## Films that contain gallium: surface energy and mean nearest-neighbour distance

This section reports calculated surface energy and mean nearest-neighbour distance for 19 films that contain gallium. All values come from MACE-MPA-0+D3(BJ) calculations carried out in MACE.

| crystal | crystal structure | film | surface energy (J/m²) | mean nearest-neighbour distance (Å) |
|---|---|---|---|---|
| GaAlN2(11-20) | P3m1 | 4.8 Å | 2.297 | 1.847 |
| Ga2O3(100) | C2/m | 11.9 Å | 0.726 | 1.878 |
| ScAlGaN3(11-20) | P3m1 | 9.7 Å | 1.793 | 1.911 |
| LuGaO3(11-20) | R3c | 10.8 Å | 1.471 | 1.942 |
| Ga2InN3(010) | Cm | 10.0 Å | 1.697 | 1.948 |
| ScAl3Ga2N6(010) | C2/m | 8.9 Å | 2.734 | 1.982 |
| Sr2TaGaO6(100) | I4/m | 8.3 Å | 1.476 | 2.037 |
| LiGaS2(100) | Pmn2_1 | 9.5 Å | 0.546 | 2.235 |
| GaP(11-20) | wurtzite | 7.8 Å | 0.920 | 2.330 |
| Ga5AsP4(010) | Cm | 5.9 Å | 0.972 | 2.336 |
| Ga5As2P3(100) | I-4m2 | 5.9 Å | 0.929 | 2.355 |
| Ga3AsP2(010) | Imm2 | 17.5 Å | 1.031 | 2.361 |
| Ga2SbP(100) | Pmn2_1 | 6.2 Å | 0.637 | 2.412 |
| GaAs(110) | zinc blende | 8.0 Å | 0.815 | 2.449 |
| Al4GaAs5(100) | I-4 | 18.0 Å | 1.346 | 2.459 |
| Al2GaSb3(11-20) | P3m1 | 6.5 Å | 0.682 | 2.635 |
| Al4GaSb5(11-20) | R3m | 8.7 Å | 0.706 | 2.646 |
| Al2Ga2InSb5(11-20) | R3m | 4.5 Å | 0.583 | 2.656 |
| GaInSb2(100) | Pmn2_1 | 4.4 Å | 0.524 | 2.679 |

There is a general tendency for the mean nearest-neighbour distance to be smaller where the surface energy is higher, although the pattern is not strict. An exception is Al4GaAs5(100) compared with LiGaS2(100): although the surface energy of Al4GaAs5(100) is higher (1.346 J/m² against 0.546 J/m²), its mean nearest-neighbour distance is larger (2.459 Å against 2.235 Å). Likewise, Sr2TaGaO6(100) has a higher surface energy than Ga2O3(100) (1.476 J/m² and 0.726 J/m² respectively), whereas its mean nearest-neighbour distance, at 2.037 Å, is larger than that of Ga2O3(100), at 1.878 Å.